Collected here are 9 crystals that contain iron together with their net spin moment per atom and formation energy, as calculated in VASP with PBEsol. Unlike the other columns, the mean atomic mass is not calculated but taken from the chemical formula.

| crystal | net moment per atom (μB) | formation energy (eV/atom) | mean atomic mass (u) |
|---|---|---|---|
| HfMn3Fe3Si6 (P2) | 0.636 | −0.5912 | 52.3 |
| V7Fe6 (R-3m) | 0.326 | −0.1641 | 53.2 |
| Fe4Si3Sn (R3) | 0.497 | −0.3312 | 53.3 |
| LiFeSe2 (R-3m) | 0.250 | −0.5504 | 55.2 |
| Fe2CoNi (R-3m) | 1.734 | 0.0529 | 57.3 |
| MnFe2Ni5 (Cmmm) | 1.394 | −0.0245 | 57.5 |
| Fe2Co5 (C2/m) | 1.851 | 0.0405 | 58.1 |
| Fe6Ni2As3P (Pm) | 0.663 | −0.2720 | 59.0 |
| ZrHfFe4 (P-6m2) | 0.928 | −0.3289 | 82.2 |

The net spin moment per atom ranges from 0.250 μB for LiFeSe2 up to 1.851 μB for Fe2Co5. Crystals with a larger net spin moment per atom tend to have a higher formation energy as well. One exception is HfMn3Fe3Si6, which has a larger net spin moment per atom than V7Fe6 (0.636 μB against 0.326 μB) but a lower formation energy (−0.5912 eV/atom against −0.1641 eV/atom). Averaged over the 3 crystals that contain nickel, the net spin moment per atom comes to 1.264 μB. For the remaining crystals the mean is 0.748 μB.